Results for crystals that contain germanium: elastic constant C12 and maximum zone-centre phonon frequency without LO shift

This entry gives the calculated elastic constant C12 and maximum zone-centre phonon frequency without LO shift for 12 crystals that contain germanium, obtained with MACE-MPA-0 in MACE 0.3.16.

\begin{tabular}{lrrr}
\hline
crystal & structure & C12 (GPa) & max. phonon at Γ, no LO shift (cm⁻¹) \\
\hline
Ge2Sn5Pb3 & R3m & 28 & 179.65 \\
CuGeBiSe & R3m & 37 & 223.81 \\
MgGeSbN & P3m1 & 39 & 622.26 \\
TaNbGe2 & R-3m & 88 & 219.57 \\
YMn2Ge2C & P4/mmm & 98 & 490.20 \\
V2GeSnC2 & P3m1 & 105 & 537.52 \\
NbSi4Ge2C3 & P3m1 & 106 & 739.66 \\
Ge3N4 & P31c & 108 & 796.98 \\
Hf3Co3SiGe2 & P-6 & 112 & 374.62 \\
RuWGe2 & Heusler & 159 & 159.60 \\
Co3W3SiGe2 & P-6 & 167 & 395.61 \\
Co7SiGe & P3m1 & 183 & 297.42 \\
\hline
\end{tabular}

Of all entries, Ge3N4 has the highest maximum zone-centre phonon frequency without LO shift (796.98 cm⁻¹) and RuWGe2 the lowest maximum zone-centre phonon frequency without LO shift (159.60 cm⁻¹). In these crystals, the maximum zone-centre phonon frequency without LO shift does not follow the elastic constant C12 in any clear way. A mean maximum zone-centre phonon frequency without LO shift of 589.13 cm⁻¹ holds for the 3 crystals that contain carbon, against 363.28 cm⁻¹ for the rest.